Table: density, Young's modulus and volume per atom of crystals of space group P-1

The following table covers 19 crystals of space group P-1. It shows their calculated density, Young's modulus and volume per atom, obtained with PET-OMAD-S in UPET 0.3.1.

```
crystal        density (g/cm³)  Young's modulus (GPa)  volume per atom (Å³)
Tl2SnSe3                  7.22                     15                 29.30
WSnTe2Se2                 7.04                     38                 28.15
ReSb4                     8.60                     94                 25.99
RuSb4                     7.78                    112                 25.12
In2AuSb2                  9.04                     31                 24.61
Pd2PtSnTe4                8.99                     48                 23.94
RhSb2Se8                  6.39                     53                 23.11
RuAs4                     7.09                    177                 18.78
TaVS5                     5.06                     98                 18.40
Hf4ZnAl4Ga2Ag             9.41                    191                 16.68
Si4GeC                    3.28                    167                 16.63
ZrHfSi4                   6.57                    225                 16.10
TaNbRe2Si8                8.89                    345                 13.55
VW2MoSi8                  7.78                    378                 13.14
TaNb2WO8                  8.17                    276                 11.50
V2GaBiO8                  6.17                    107                 11.40
HfWO4                    10.94                    264                 10.79
ScV2GaO8                  4.71                    150                 10.13
Sc2Al3GaN6                4.70                    386                  9.55
```

Sorting the rows by volume per atom reveals a pattern. Crystals whose volume per atom is larger tend to have a Young's modulus that is lower, though not in every case. The tendency does not hold everywhere. Take Hf4ZnAl4Ga2Ag and V2GaBiO8. The volume per atom of Hf4ZnAl4Ga2Ag is 16.68 Å³ and that of V2GaBiO8 is 11.40 Å³, so Hf4ZnAl4Ga2Ag has the larger volume per atom. Even so, the Young's modulus of Hf4ZnAl4Ga2Ag is higher than that of V2GaBiO8, 191 GPa compared with 107 GPa. A useful pair is TaNb2WO8 and V2GaBiO8. Their volume per atom is almost equal (11.50 Å³ and 11.40 Å³), but the Young's modulus is 276 GPa for TaNb2WO8 and 107 GPa for V2GaBiO8. These results come from calculations alone. They do not show that all of the crystals can be made, and some have only ever existed on paper.